Substitution energy and density of states near the Fermi level: calculated values for point defects in crystals that contain sulfur

The 9 point defects in crystals that contain sulfur in this table are compared by substitution energy and density of states near the Fermi level. The calculations used rev-vdW-DF2 and were run in Quantum ESPRESSO 7.5.

```json
[
  {"crystal": "PdPtTeS", "crystal structure": "R3m", "defect": "Sb-doped, cell of 28 atoms", "substitution energy (eV)": 0.0, "DOS within 0.4 eV of the Fermi level (states/eV per atom)": 0.52},
  {"crystal": "TiMoS4", "crystal structure": "P-6m2", "defect": "Bi-doped, cell of 24 atoms", "substitution energy (eV)": 5.3, "DOS within 0.4 eV of the Fermi level (states/eV per atom)": 0.46},
  {"crystal": "TiMoTe2S2", "crystal structure": "P3m1", "defect": "Sc-doped, cell of 24 atoms", "substitution energy (eV)": -0.5, "DOS within 0.4 eV of the Fermi level (states/eV per atom)": 0.39},
  {"crystal": "GaIn2SeS3", "crystal structure": "P3m1", "defect": "Cd-doped, cell of 28 atoms", "substitution energy (eV)": -0.7, "DOS within 0.4 eV of the Fermi level (states/eV per atom)": 0.33},
  {"crystal": "NbWMo2S8", "crystal structure": "Pmm2", "defect": "As-doped, cell of 24 atoms", "substitution energy (eV)": 2.3, "DOS within 0.4 eV of the Fermi level (states/eV per atom)": 0.32},
  {"crystal": "TiPtS4", "crystal structure": "P-3m1", "defect": "Ta-doped, cell of 24 atoms", "substitution energy (eV)": 0.8, "DOS within 0.4 eV of the Fermi level (states/eV per atom)": 0.29},
  {"crystal": "NbW2SnS8", "crystal structure": "P-6m2", "defect": "Se-doped, cell of 36 atoms", "substitution energy (eV)": 0.5, "DOS within 0.4 eV of the Fermi level (states/eV per atom)": 0.26},
  {"crystal": "TaWS4", "crystal structure": "P-6m2", "defect": "I-doped, cell of 24 atoms", "substitution energy (eV)": 0.6, "DOS within 0.4 eV of the Fermi level (states/eV per atom)": 0.25},
  {"crystal": "SnPbSeS", "crystal structure": "P3m1", "defect": "As-doped, cell of 36 atoms", "substitution energy (eV)": 1.1, "DOS within 0.4 eV of the Fermi level (states/eV per atom)": 0.13}
]
```

The density of states near the Fermi level ranges from 0.13 states/eV per atom for As-doped SnPbSeS to 0.52 states/eV per atom for Sb-doped PdPtTeS. Knowing the substitution energy of a crystal in this table does not allow a useful estimate of its density of states near the Fermi level. Here the defects are neutral. In computing their energies, atoms are taken from or returned to the pure elements.